Calculated band gap, electron affinity, surface energy and ionisation energy for films that contain oxygen

For 9 films that contain oxygen, the band gap, electron affinity, surface energy and ionisation energy were calculated at the PBE level using VASP 6.6.1. The results are collected in the following table.

| crystal | crystal structure | film | band gap (eV) | electron affinity (eV) | surface energy (J/m²) | ionisation energy (eV) |
|---|---|---|---|---|---|---|
| ZnGeO3(11-20) | R-3 | 7.6 Å | 1.733 | 5.508 | 0.984 | 7.2 |
| Rh2O3(0001) | R-3c | 7.0 Å | 0.299 | 4.604 | 1.185 | 4.9 |
| AlInO3(010) | Cc | 12.3 Å | 2.064 | 4.437 | 1.162 | 6.5 |
| LaVO4(100) | I4_1/amd | 7.5 Å | 3.121 | 3.853 | 0.402 | 7.0 |
| MgTi2O5(001) | Cmcm | 5.1 Å | 2.719 | 3.296 | 1.124 | 6.0 |
| TiZnO3(0001) | R-3 | 4.7 Å | 2.826 | 3.171 | 0.527 | 6.0 |
| LaZnSbO(100) | P4/nmm | 8.5 Å | 0.510 | 2.488 | 0.605 | 3.0 |
| MgGeO3(0001) | R-3 | 18.6 Å | 3.603 | 2.178 | 0.910 | 5.8 |
| YTaO4(001) | P2_1 | 10.8 Å | 2.431 | 1.122 | 1.674 | 3.6 |

The largest electron affinity in the table belongs to ZnGeO3(11-20), with 5.508 eV. The smallest belongs to YTaO4(001), with 1.122 eV. In general, the higher the ionisation energy, the larger the electron affinity, although the trend is not strict. An exception: MgTi2O5(001) has a higher ionisation energy than Rh2O3(0001) (6.0 eV and 4.9 eV), but the electron affinity of MgTi2O5(001), 3.296 eV, is smaller than that of Rh2O3(0001), 4.604 eV.